Below are 7 crystals that contain tin. For each, the table gives minimum optical phonon frequency and density of states near the Fermi level as calculated with HISS in the unnamed code.

```
crystal     structure  min. optical phonon at Γ (cm⁻¹)  DOS within 0.2 eV of the Fermi level (states/eV per atom)
Zr3Sn          I4/mmm                            127.5                                                      0.619
TiSn        NiAs type                            126.8                                                      0.235
Cu3Sn            Pmmn                             93.8                                                      0.185
NiCuPd4Sn2       Pmmm                             80.3                                                      0.293
AuSn        NiAs type                             52.4                                                      0.301
Au5Sn             R32                             40.0                                                      0.201
PdSnBr6           R-3                           -908.8                                                      0.449
```

The density of states near the Fermi level of Zr3Sn is 0.619 states/eV per atom, the highest here. The density of states near the Fermi level of Cu3Sn is 0.185 states/eV per atom, the lowest here. There is no clear link between density of states near the Fermi level and minimum optical phonon frequency here. Some frequencies below may be negative. These are imaginary frequencies, and they mean the structure is not stable in this form.